### Films with (0001) faces: mean nearest-neighbour distance and minimum direct gap

We used SIESTA with PBE to calculate the mean nearest-neighbour distance and minimum direct gap of 8 films with (0001) faces. The table shows what came out.

```json
[
  {"crystal": "In2O3(0001)", "crystal structure": "R-3c", "film": "7.4 Å", "mean nearest-neighbour distance (Å)": 2.1080, "minimum direct gap (eV)": 1.591},
  {"crystal": "Si3N4(0001)", "crystal structure": "P6_3/m", "film": "5.8 Å", "mean nearest-neighbour distance (Å)": 1.6826, "minimum direct gap (eV)": 2.108},
  {"crystal": "Li3Bi(0001)", "crystal structure": "–", "film": "8 Å, Li at the surface", "mean nearest-neighbour distance (Å)": 2.7497, "minimum direct gap (eV)": 0.960},
  {"crystal": "YOF(0001)", "crystal structure": "R-3m", "film": "18.8 Å", "mean nearest-neighbour distance (Å)": 2.3299, "minimum direct gap (eV)": 4.645},
  {"crystal": "NaLi2Bi(0001)", "crystal structure": "–", "film": "8 Å, Na at the surface", "mean nearest-neighbour distance (Å)": 2.8698, "minimum direct gap (eV)": 0.259},
  {"crystal": "SiO2(0001)", "crystal structure": "P3_121", "film": "5.5 Å", "mean nearest-neighbour distance (Å)": 1.5978, "minimum direct gap (eV)": 3.559},
  {"crystal": "Sc2O3(0001)", "crystal structure": "–", "film": "7 Å, O at the surface", "mean nearest-neighbour distance (Å)": 2.0314, "minimum direct gap (eV)": 5.000},
  {"crystal": "Li3Sb(0001)", "crystal structure": "P6_3/mmc", "film": "4.2 Å", "mean nearest-neighbour distance (Å)": 2.6477, "minimum direct gap (eV)": 1.591}
]
```

Most of the time, the crystals whose minimum direct gap is larger are the ones whose mean nearest-neighbour distance is smaller. YOF(0001) and Si3N4(0001) depart from this pattern. The minimum direct gap is larger for YOF(0001) (4.645 eV) than for Si3N4(0001) (2.108 eV), yet the mean nearest-neighbour distance of YOF(0001), at 2.3299 Å, is larger than the 1.6826 Å found for Si3N4(0001). Likewise, for Sc2O3(0001) and SiO2(0001) the minimum direct gap is larger for Sc2O3(0001) (5.000 eV against 3.559 eV), but the mean nearest-neighbour distance does not go along with it: 2.0314 Å for Sc2O3(0001) is larger than 1.5978 Å for SiO2(0001). Looking at the minimum direct gap, the two ends are Sc2O3(0001) (5.000 eV) and NaLi2Bi(0001) (0.259 eV).